Below you'll find the lattice parameter c, electron mean free path at 300 K, product of resistivity and mean free path and elastic constant C44 of 7 crystals of the NiAs type. Everything was calculated in the unnamed code at the PBEsol level.

<table>
<tr><th>crystal</th><th>c (Å)</th><th>electron mean free path at 300 K (nm)</th><th>resistivity × mean free path (×10⁻¹⁶ Ω m²)</th><th>C44 (GPa)</th></tr>
<tr><td>NiSb</td><td>5.07</td><td>12</td><td>9.69</td><td>69.8</td></tr>
<tr><td>AlRu</td><td>7.78</td><td>10</td><td>7.59</td><td>122.6</td></tr>
<tr><td>TiAl</td><td>9.20</td><td>3</td><td>8.01</td><td>79.8</td></tr>
<tr><td>ZnCu</td><td>8.28</td><td>21</td><td>7.09</td><td>52.9</td></tr>
<tr><td>ScSe</td><td>6.63</td><td>5</td><td>14.72</td><td>81.2</td></tr>
<tr><td>NbN</td><td>5.51</td><td>15</td><td>20.57</td><td>212.1</td></tr>
<tr><td>AlRh</td><td>7.86</td><td>9</td><td>7.45</td><td>61.5</td></tr>
</table>

The highest elastic constant C44 in the table belongs to NbN, at 212.1 GPa, and the lowest to ZnCu, at 52.9 GPa. Roughly speaking, crystals with a higher elastic constant C44 tend to have a larger product of resistivity and mean free path too. One exception is AlRu against NiSb: AlRu has the higher elastic constant C44 (122.6 GPa versus 69.8 GPa), but its product of resistivity and mean free path is smaller, 7.59 ×10⁻¹⁶ Ω m² versus 9.69 ×10⁻¹⁶ Ω m². If you only looked at elastic constant C44, you'd call TiAl (79.8 GPa) and ScSe (81.2 GPa) alike. Their product of resistivity and mean free path of 8.01 ×10⁻¹⁶ Ω m² and 14.72 ×10⁻¹⁶ Ω m² says otherwise.